We calculate shear modulus and transverse speed of sound for 13 crystals of four elements with SevenNet-0, using SevenNet, and list them below. The calculations do not produce the mean atomic mass. The formula determines it.

```
crystal,structure,shear modulus (GPa),mean atomic mass (u),transverse speed of sound (km/s)
Sn2Te2SeS,C2/m,8.0,100.61,1.207
Cd7Te4Se2S,Cm,10.2,106.23,1.376
CsTiSeO,Pmm2,9.2,68.94,1.486
Zn2AlCuTe4,Ama2,16.3,91.46,1.756
CoNiAsP,P3m1,26.7,55.88,1.936
TiCoRhRu,Pmmm,41.8,77.69,2.090
CaMg2Sn2S5,I4/mmm,18.0,48.64,2.237
Hf2VWC4,C2/m,97.9,79.98,2.858
BaZr2SnO6,Pmm2,55.9,53.45,3.112
La3TiAl2O9,P-3m1,70.7,44.17,3.330
ScAl2SbO6,R3,75.7,31.67,3.903
SiGeSn2O8,P2,97.4,38.84,3.963
KNaTa2O6,P4/mmm,105.9,52.00,3.994
```

Sorting by transverse speed of sound roughly sorts by shear modulus too: the higher the transverse speed of sound, the higher the shear modulus, on the whole. Not every pair follows the rule. The transverse speed of sound of La3TiAl2O9 is higher than that of Hf2VWC4, 3.330 km/s against 2.858 km/s, yet its shear modulus, 70.7 GPa, is lower than that of Hf2VWC4, 97.9 GPa. Averaged over the 3 crystals that contain selenium, the transverse speed of sound is 1.356 km/s. The others average 2.918 km/s.